The table lists the transverse speed of sound, elastic constant C13, elastic constant C12 and maximum zone-centre phonon frequency without LO shift of 9 crystals of three elements, all calculated with PBEsol in VASP.

| crystal | structure | transverse speed of sound (km/s) | C13 (GPa) | C12 (GPa) | max. phonon at Γ, no LO shift (cm⁻¹) |
|---|---|---|---|---|---|
| NaScS2 | R-3m | 3.6 | 29 | 31.8 | 340.1 |
| CuInS2 | P-4m2 | 2.3 | 65 | 41.7 | 301.4 |
| LuAlIn2 | P4/mmm | 2.1 | 47 | 43.9 | 214.1 |
| CdCoAs | P4/nmm | 2.1 | 77 | 81.5 | 231.5 |
| Sc3In2N5 | I4/mmm | 4.6 | 125 | 84.5 | 610.6 |
| Ti2MnCo | P4/mmm | 3.4 | 112 | 128.1 | 360.5 |
| Ru4Si3Ge | R3 | 3.4 | 131 | 154.3 | 437.1 |
| NiRu2Mo | P-6m2 | 3.3 | 192 | 211.1 | 249.2 |
| NbMnC2 | P6_3/mmc | 4.8 | 223 | 230.2 | 655.6 |

The maximum zone-centre phonon frequency without LO shift ranged from 214.1 cm⁻¹ for LuAlIn2 to 655.6 cm⁻¹ for NbMnC2. The maximum zone-centre phonon frequency without LO shift tended to follow the transverse speed of sound. Crystals whose transverse speed of sound was higher generally showed a higher maximum zone-centre phonon frequency without LO shift. NaScS2 and Ru4Si3Ge went against this. With a transverse speed of sound of 3.6 km/s, NaScS2 exceeded Ru4Si3Ge, at 3.4 km/s, yet the maximum zone-centre phonon frequency without LO shift of NaScS2 was 340.1 cm⁻¹ and thus lower than the 437.1 cm⁻¹ of Ru4Si3Ge.